Volume per atom, minimum direct gap and density for a set of crystals of three elements

The volume per atom, minimum direct gap and density given here for 8 crystals of three elements are calculated values (r2SCAN+D3(BJ), VASP 6.6.1). The column of mean atomic masses follows from the formulas and requires no calculation of the crystals.

```
crystal,structure,volume per atom (Å³),minimum direct gap (eV),mean atomic mass (u),density (g/cm³)
MgSiO3,Cmcm,8.0,6.169,20,4.160
AlH2N,P3m1,9.5,5.668,11,1.881
LiAuCl2,R-3m,18.7,1.995,69,6.116
AgBiS2,R3m,26.0,1.830,95,6.078
WMo2S6,P-6m2,18.4,1.601,63,5.687
AlInAs2,P-4m2,25.1,1.291,73,4.819
CuTe2I,P2_1/c,31.4,1.015,111,5.897
ZnIn2S4,R3m,22.7,0.625,60,4.429
```

For most pairs of crystals in the table, the one with the larger volume per atom also has the higher mean atomic mass. Although the volume per atom of AlH2N (9.5 Å³) is larger than that of MgSiO3 (8.0 Å³), the mean atomic mass of AlH2N (11 u) is lower than that of MgSiO3 (20 u).